Table of lattice parameter a, longitudinal speed of sound, bulk modulus and elastic constant C44 for crystals with the rock-salt structure

This section collects lattice parameter a, longitudinal speed of sound, bulk modulus and elastic constant C44 for 12 crystals with the rock-salt structure. All values are my own PET-OMAD-S results from UPET 0.3.1.

\begin{tabular}{lrrrr}
\hline
crystal & a (Å) & longitudinal speed of sound (km/s) & bulk modulus (GPa) & C44 (GPa) \\
\hline
ZrS & 5.16 & 5.8 & 135.5 & 17 \\
AlN & 4.05 & 11.6 & 252.8 & 299 \\
LiCl & 5.06 & 5.5 & 34.0 & 25 \\
GeC & 4.34 & 7.3 & 176.9 & 176 \\
TiAs & 5.12 & 5.8 & 121.0 & 42 \\
SnP & 5.51 & 4.8 & 78.0 & 30 \\
CsF & 5.95 & 2.9 & 25.9 & 8 \\
HfAs & 5.36 & 4.3 & 133.5 & 25 \\
CdS & 5.40 & 4.5 & 77.1 & 32 \\
YBi & 6.24 & 3.5 & 58.0 & 20 \\
KH & 5.61 & 4.3 & 14.1 & 10 \\
GeTe & 5.90 & 3.8 & 53.0 & 16 \\
\hline
\end{tabular}

On the whole, the bulk modulus rises with the longitudinal speed of sound, though not for every pair. LiCl goes against this. Its longitudinal speed of sound is higher than that of HfAs (5.5 km/s against 4.3 km/s), yet its bulk modulus is lower (34.0 GPa against 133.5 GPa). Of all entries, AlN shows the highest bulk modulus (252.8 GPa) and KH the lowest (14.1 GPa).